**Calculated maximum atomic spin moment and defect formation energy of point defects in crystals that contain cobalt**

The table below lists the maximum atomic spin moment and defect formation energy of 9 point defects in crystals that contain cobalt, which we calculate with PBEsol in VASP.

| crystal | crystal structure | defect | max. spin moment of an atom (μB) | defect formation energy (eV) |
|---|---|---|---|---|
| CoF2 | P4_2/mnm | Co vacancy, cell of 23 atoms | 2.814 | 0.85 |
| Ta2CoO6 | P4_2/mnm | Co-on-Ta antisite, cell of 36 atoms | 2.752 | 7.24 |
| Fe3Co2Ni | P4/mmm | Co-on-Ni antisite, cell of 24 atoms | 2.704 | -0.23 |
| AlFeCo2 | Heusler | Fe vacancy, cell of 31 atoms | 2.670 | 2.53 |
| Li4Co3OF8 | Cm | F vacancy (site 6 of 8), cell of 47 atoms | 2.660 | 4.22 |
| MgCoO2 | Pc | O vacancy (next to 3 Co and 1 Mg), cell of 31 atoms | 2.314 | 4.17 |
| CoNiO3 | R-3 | Ni-on-Co antisite, cell of 40 atoms | 0.835 | 0.82 |
| Zr6Al16Co7 | Fm-3m | Zr-on-Co antisite (site 1 of 2), cell of 29 atoms | 0.067 | 4.00 |
| LaCo2P2 | I4/mmm | P vacancy, cell of 24 atoms | 0.001 | 3.35 |

Sorting by defect formation energy does not bring the maximum atomic spin moment values into any clear order. The table places the Co vacancy in CoF2 at one end of the maximum atomic spin moment range, with 2.814 μB, and the P vacancy in LaCo2P2 at the other, with 0.001 μB.

The defects are neutral, and their energies refer to atoms exchanged with the pure elements.